Listed below are the effective hole masses of 13 crystals that contain titanium, as calculated with PBE in CP2K. The geometries come from an earlier relaxation with PBEsol. No calculation is needed for the mean atomic mass, which follows from the formula alone.

```
crystal,structure,mean atomic mass (u),hole mass (mₑ)
TiMnPb2O6,Fm-3m,61.3,0.4
HfTiPb2O6,P4/mmm,73.7,0.4
HfTiPb2O6,Fm-3m,73.7,0.4
ZrTiPb2O6,Fm-3m,64.9,0.4
PbTiO3,P4mm,60.6,0.5
ZrTiGe2O6,I4mm,38.0,0.7
Ba3Ti2SnO9,Pmm2,51.4,1.1
BaSrZrTiO6,Pmmm,46.0,1.2
TiAg4S4,I-42m,67.5,1.3
SrSc2TiO6,Imm2,32.1,1.7
TiSiO4,Pmn2_1,23.3,1.7
TiSi2O6,C222,22.2,2.1
HfTi2SiO8,Pmmm,35.9,2.3
```

On the whole, mean atomic mass and effective hole mass move in opposite directions: where the mean atomic mass is higher, the effective hole mass tends to be smaller. For TiAg4S4 and PbTiO3 the tendency is reversed: mean atomic mass 67.5 u against 60.6 u, effective hole mass 1.3 mₑ against 0.5 mₑ, so TiAg4S4 has the higher mean atomic mass but the larger effective hole mass. HfTi2SiO8 and TiSiO4 form a further exception. The mean atomic mass of HfTi2SiO8, 35.9 u, is higher than the 23.3 u of TiSiO4, whereas the effective hole mass of HfTi2SiO8, 2.3 mₑ, is larger than the 1.7 mₑ of TiSiO4. For the crystals that contain silicon, 3 in number, the mean effective hole mass is 2.0 mₑ. The rest come to 0.8 mₑ.